This table contains 13 crystals of space group C2/m together with their density, minimum direct gap and volume per atom. None of the values were taken from elsewhere, since I calculated all of them with PBEsol in VASP.

| crystal | density (g/cm³) | minimum direct gap (eV) | volume per atom (Å³) |
|---|---|---|---|
| MgV2O6 | 3.1 | 2.68 | 13.16 |
| Li5NbO5 | 3.3 | 3.21 | 9.61 |
| Li4MgCdO4 | 3.5 | 1.72 | 10.93 |
| Sc2Ga2SiO8 | 4.3 | 3.18 | 11.54 |
| TiMoN2O2 | 4.5 | 1.58 | 12.40 |
| YCO | 4.7 | 2.94 | 13.84 |
| Y3Al4N7 | 5.0 | 1.76 | 11.26 |
| Nb8Ag2O21 | 6.2 | 1.73 | 11.19 |
| Sc3GaIn2N6 | 6.3 | 2.12 | 11.38 |
| Hf2Ti3O10 | 7.5 | 1.60 | 9.78 |
| Sr2TaBiO6 | 7.5 | 2.46 | 14.66 |
| AlWO4 | 7.6 | 1.12 | 9.94 |
| Pb6TeSe2S3 | 8.1 | 0.24 | 27.82 |

The density and the volume per atom do not seem to be related in any clear way here. The mean atomic mass divided by the volume per atom gives the density. If the mass is in u and the volume in Å³, the result times 1.6605 is the density in g/cm³. The 10 crystals that contain oxygen have a mean volume per atom of 11.71 Å³, while the others have a mean of 16.82 Å³.